We run PBEsol calculations in GPAW on 7 crystals of 5 elements and collect their effective electron mass and effective hole mass in the table below. One column is not a calculated result: the mean atomic mass, which we read off the formula.

| crystal | structure | electron mass (mₑ) | mean atomic mass (u) | hole mass (mₑ) |
|---|---|---|---|---|
| RbGa4Tl3Te4Se4 | C222 | 0.166 | 112.74 | 0.45 |
| Mg2Ag4Ge2Te5S3 | P1 | 0.175 | 84.97 | 0.30 |
| MgZnCd2Se2S2 | P3m1 | 0.131 | 67.07 | 0.34 |
| MgAg2GeTeS3 | Cc | 0.153 | 67.06 | 0.52 |
| Al3Ga2InAs3P3 | Cm | 0.113 | 54.41 | 0.21 |
| ZrSi4GeSn2O16 | Fmmm | 0.317 | 32.07 | 1.66 |
| SiGe2CN4O2 | P1 | 0.580 | 27.34 | 1.56 |

The table shows a clear tendency. Crystals whose effective hole mass is larger mostly have an effective electron mass that is larger too. MgAg2GeTeS3 breaks this: its effective hole mass is 0.52 mₑ against 0.30 mₑ for Mg2Ag4Ge2Te5S3, so it has the larger effective hole mass, yet its effective electron mass of 0.153 mₑ is smaller than the 0.175 mₑ of Mg2Ag4Ge2Te5S3. Among these crystals, 4 contain germanium. Their effective electron mass averages 0.306 mₑ, compared with 0.137 mₑ for the others. SiGe2CN4O2 has the largest effective electron mass in the table, 0.580 mₑ, and Al3Ga2InAs3P3 has the smallest, 0.113 mₑ.